## Sheets that contain platinum: mean nearest-neighbour distance and band gap

For 20 sheets that contain platinum, mean nearest-neighbour distance and band gap were calculated with PBE+D3(BJ) using the unnamed plane-wave code. The results are given below.

\begin{tabular}{lrrr}
\hline
crystal & form & mean nearest-neighbour distance (Å) & band gap (eV) \\
\hline
HfPt2S6 & single layer & 2.4163 & 1.26 \\
PtSnS4 & 2 layers & 2.4291 & 1.24 \\
PtSeS & single layer & 2.4438 & 1.54 \\
Pt3Se4S2 & 2 layers & 2.4501 & 0.40 \\
NbPt2Se3S3 & single layer & 2.4699 & 0.00 \\
Pt4Se7S & 2 layers & 2.4798 & 0.27 \\
PtSn2Se2S4 & 2 layers & 2.4931 & 0.96 \\
Pt2SnSe3S3 & single layer & 2.5109 & 0.31 \\
TiPtTeSe3 & single layer & 2.5111 & 0.00 \\
Hf4PtSe2S8 & single layer & 2.5158 & 0.86 \\
PtSe2 & 4 layers & 2.5217 & 0.00 \\
HfPt2Se6 & single layer & 2.5435 & 0.72 \\
TiPtSnSe6 & single layer & 2.5475 & 0.48 \\
PtSnSe4 & single layer & 2.5586 & 0.82 \\
Pt2TeSe3 & 3 layers & 2.5669 & 0.00 \\
Pt3Te2Se4 & 2 layers & 2.5810 & 0.00 \\
PtTeSe & 2 layers & 2.6013 & 0.00 \\
TiPtTe2Se2 & 2 layers & 2.6133 & 0.00 \\
HfPtTe2Se2 & 2 layers & 2.6248 & 0.00 \\
CdPtSb3 & 2 layers & 2.8233 & 0.00 \\
\hline
\end{tabular}

Crystals with a larger band gap mostly have a smaller mean nearest-neighbour distance. Compare PtSnSe4 (band gap 0.82 eV, mean nearest-neighbour distance 2.5586 Å) with NbPt2Se3S3 (band gap 0.00 eV, mean nearest-neighbour distance 2.4699 Å). Here the crystal with the larger band gap has the larger mean nearest-neighbour distance.